## Calculated change in volume per atom and density of states near the Fermi level of point defects in crystals that contain silicon

In GPAW, with r2SCAN, the change in volume per atom and density of states near the Fermi level were calculated for 17 point defects in crystals that contain silicon, and the table reports the results.

```
crystal      crystal structure                      defect  change in volume (%)  DOS within 0.4 eV of the Fermi level (states/eV per atom)
Si7C                     P-4m2   P-doped, cell of 32 atoms                   3.1                                                        0.1
Si2GeC                      Cm                    16.7% Ga                   1.2                                                        0.1
Si8Ge7C                   Amm2                    14.3% Sb                   2.7                                                        0.1
TaSi3C4                   P3m1                     12.5% N                  −1.1                                                        0.2
Pt2Ir2Si3Ge                 Pm                    16.7% As                   1.5                                                        0.2
Si3C                     P-4m2                    16.7% Sb                   7.9                                                        0.2
CaSi2                     R-3m  As-doped, cell of 24 atoms                   0.0                                                        0.2
TiTaSi4                   F222                      25% Sc                   1.4                                                        0.3
TiSi2                     Fddd                      25% Nb                   1.0                                                        0.3
NiPtIr2Si4                  Pm                      25% Ga                   2.2                                                        0.3
BaPtSi3                   I4mm  La-doped, cell of 25 atoms                  −1.6                                                        0.3
Co2NiSi6                 P-3m1                    16.7% In                   9.9                                                        0.3
NbSiC2                    P3m1                       25% N                  −2.5                                                        0.3
ZrTi2TaSi8                Pmm2                    12.5% Sb                   6.5                                                        0.4
Ti5W3Si6Ge2               Pmm2                    16.7% As                   1.4                                                        0.5
ZrHfCo4Si4              P4/mmm                      25% Ge                   2.0                                                        0.5
MoSiC2                   P-4m2                       25% B                   3.7                                                        0.6
```

The change in volume per atom ranges from −2.5 % for NbSiC2 with 25% N to 9.9 % for Co2NiSi6 with 16.7% In. For these crystals, knowing the change in volume per atom says little about the density of states near the Fermi level.